## Computed minimum direct gaps of crystals of space group Fd-3m that contain oxygen

Using GPAW 26.7.0 at the LDA level, we obtain the minimum direct gaps of 11 crystals of space group Fd-3m that contain oxygen, listed in the table. The column for the mean atomic mass follows from each formula and needs no calculation.

<table>
<tr><th>crystal</th><th>mean atomic mass (u)</th><th>minimum direct gap (eV)</th></tr>
<tr><td>CO2</td><td>14.67</td><td>4.0</td></tr>
<tr><td>SiO2</td><td>20.03</td><td>5.3</td></tr>
<tr><td>Al2Si2O7</td><td>20.19</td><td>4.3</td></tr>
<tr><td>Sc2Si2O7</td><td>23.46</td><td>3.9</td></tr>
<tr><td>KAlO2</td><td>24.52</td><td>2.9</td></tr>
<tr><td>RbAlO2</td><td>36.11</td><td>3.4</td></tr>
<tr><td>AgSbO3</td><td>55.53</td><td>0.2</td></tr>
<tr><td>CsGaO2</td><td>58.66</td><td>2.8</td></tr>
<tr><td>AlTlO2</td><td>65.84</td><td>2.4</td></tr>
<tr><td>TaAgO3</td><td>67.36</td><td>1.3</td></tr>
<tr><td>Bi2O3</td><td>93.19</td><td>2.6</td></tr>
</table>

- The minimum direct gap is largest for SiO2, at 5.3 eV, and smallest for AgSbO3, at 0.2 eV.
- The table shows a tendency for the minimum direct gap to decrease as the mean atomic mass increases.
- A case that does not fit is the comparison of Bi2O3 (mean atomic mass 93.19 u, minimum direct gap 2.6 eV) with AgSbO3 (mean atomic mass 55.53 u, minimum direct gap 0.2 eV), where the higher mean atomic mass is accompanied by a larger minimum direct gap.
- The mean minimum direct gap is 4.5 eV among the 3 crystals that contain silicon and 2.5 eV among the others.